Below are calculated values of the work function and surface energy for 11 films that contain titanium. The method is PBEsol, and the program is Quantum ESPRESSO 7.5.

```
crystal         crystal structure    film  work function (eV)  surface energy (J/m²)
HfTiN(010)                   Cmmm  15.0 Å               3.632                   2.84
TiAl(110)                  P4/mmm  12.0 Å               4.146                   1.81
TiNbSi2(010)                 Immm   4.5 Å               3.804                   1.38
TiSi2(010)                   Fddd   4.1 Å               4.464                   2.19
Ti2BC(100)                 P2_1/m   4.4 Å               3.260                   1.92
HfTiCuRu(110)                P4mm   4.4 Å               4.126                   1.95
TiCo(110)               CsCl type  12.5 Å               4.199                   1.96
TiCrSe2(11-20)              P-3m1   5.4 Å               4.227                   0.86
Ti3CN2(010)                  C2/c   9.0 Å               3.728                   3.57
TiTa2(0001)                 P-3m1  14.1 Å               3.930                   2.96
TiCu(001)                  P4/nmm  11.7 Å               4.268                   2.73
```

The surface energy does not follow the work function in any clear way in this table. TiCo(110) and TiCrSe2(11-20) are close in work function (4.199 eV, 4.227 eV). They differ clearly in surface energy (1.96 J/m², 0.86 J/m²).